We calculate the minimum direct gap and ionisation energy of 9 films with (11-20) faces with PBEsol in CP2K 2026.2 and collect the values in the table below. The calculations start from structures already relaxed with LDA.

| crystal | crystal structure | film | minimum direct gap (eV) | ionisation energy (eV) |
|---|---|---|---|---|
| Sr2CaF6(11-20) | P-3m1 | 7.9 Å | 5.914 | 6.57 |
| LiNbO3(11-20) | R3c | 5.1 Å | 3.565 | 6.81 |
| InGaZnO4(11-20) | R3m | 6.6 Å | 1.770 | 6.33 |
| AlGa4P5(11-20) | R3m | 7.6 Å | 1.545 | 5.49 |
| YScAlN3(11-20) | P3m1 | 6.3 Å | 1.505 | 3.37 |
| Al2Ga2As3P(11-20) | R3m | 9.8 Å | 1.155 | 5.09 |
| Al3GaAsP3(11-20) | R3m | 9.7 Å | 1.138 | 5.45 |
| Pb3TeSeS(11-20) | P3m1 | 8.6 Å | 0.992 | 4.58 |
| InBP2(11-20) | R3m | 5.4 Å | 0.472 | 4.31 |

InBP2(11-20) shows the smallest minimum direct gap, 0.472 eV, and Sr2CaF6(11-20) the largest, 5.914 eV. The table shows a tendency for the minimum direct gap to increase with the ionisation energy. Compare Al3GaAsP3(11-20) with YScAlN3(11-20): Al3GaAsP3(11-20) has the higher ionisation energy (5.45 eV versus 3.37 eV) but the smaller minimum direct gap (1.138 eV versus 1.505 eV). The 4 crystals that contain phosphorus have a mean minimum direct gap of 1.077 eV, the others one of 2.749 eV.